The table lists the change in volume per atom and density of states near the Fermi level of 18 point defects in crystals that contain silicon, calculated with r2SCAN in VASP 6.6.1.

```
crystal     crystal structure                      defect  change in volume (%)  DOS within 0.4 eV of the Fermi level (states/eV per atom)
TiSi                     Cmmm                      25% Hf                   6.2                                                      0.554
Ni8Si7Ge                   Cm                    12.5% Ag                   5.1                                                      0.314
Si2GeSn2                 Imm2                      25% As                   2.2                                                      0.161
Si4GeSn2C5                 Pm  Bi-doped, cell of 24 atoms                   2.0                                                      0.128
W3MoSi7Ge                  Pm                    14.3% Al                   1.3                                                      0.237
Ti7Nb3Si6               P-62m                    14.3% Ta                   0.9                                                      0.765
WSi2                   I4/mmm                      10% Fe                   0.8                                                      0.296
Zr3TiSi4                   Pm  Al-doped, cell of 32 atoms                   0.7                                                      0.334
Si7C                    P-4m2   O-doped, cell of 32 atoms                   0.7                                                      0.026
CoPtSi2                Pmc2_1                    12.5% Au                   0.6                                                      0.225
Si3Ge2C                    Cm                      25% As                   0.5                                                      0.171
CoNiSi4                  Pmmn  Fe-doped, cell of 24 atoms                   0.2                                                      0.220
Ti6AlSiC4               P-6m2   O-doped, cell of 48 atoms                  -0.5                                                      0.324
PdPtSiGe               Pmn2_1                      25% Ga                  -0.6                                                      0.238
ZrTaSi2                  R-3m  Ti-doped, cell of 28 atoms                  -1.2                                                      0.486
SrAg2Si2               I4/mmm                      10% Cu                  -1.4                                                      0.296
ZrNb3Si2C6               P3m1                     16.7% N                  -1.8                                                      0.388
NbSi2                  P6_422                    16.7% Cr                  -3.0                                                      0.343
```

The change in volume per atom and the density of states near the Fermi level did not follow each other in any evident way. The extremes of the change in volume per atom were 6.2 % for TiSi with 25% Hf and -3.0 % for NbSi2 with 16.7% Cr. A mean change in volume per atom of -1.3 % was found for the 3 crystals that contain niobium, and one of 1.1 % for the rest.